For 6 gallium-doped crystals, the table gives the substitution energy, change in volume per atom and distance to the site's neighbours as obtained from MACE-MPA-0 calculations carried out with MACE.

```
crystal    crystal structure                      defect  substitution energy (eV)  change in volume (%)  mean distance to neighbours (Å)
Zn2SiO4                I-42d  Ga-doped, cell of 28 atoms                       4.1                  2.28                           1.8583
MgHg2Te2S               P3m1  Ga-doped, cell of 24 atoms                       1.1                 −0.17                           2.3307
Si2SnC3                   Cm  Ga-doped, cell of 24 atoms                       0.9                  1.15                           2.0700
CrNiAs                 P-62m  Ga-doped, cell of 27 atoms                       0.3                 −0.32                           2.4517
Co3NiSi8                C2/m  Ga-doped, cell of 36 atoms                       0.2                  0.57                           2.4136
Al3Ag                   Cmmm  Ga-doped, cell of 32 atoms                       0.0                  0.30                           2.8894
```

- The distance to the site's neighbours and the change in volume per atom run roughly against each other: a larger distance to the site's neighbours usually comes with a smaller change in volume per atom.
- Ga-doped Co3NiSi8 and Ga-doped MgHg2Te2S show that the rule can fail. The distance to the site's neighbours is larger for Ga-doped Co3NiSi8 (2.4136 Å) than for Ga-doped MgHg2Te2S (2.3307 Å), whereas the change in volume per atom is larger for Ga-doped Co3NiSi8 (0.57 %) than for Ga-doped MgHg2Te2S (−0.17 %).
- The change in volume per atom ranges from −0.32 % for Ga-doped CrNiAs to 2.28 % for Ga-doped Zn2SiO4.
- Taking the 3 crystals that contain silicon as one group and the rest as another, the mean change in volume per atom comes to 1.33 % and −0.06 %.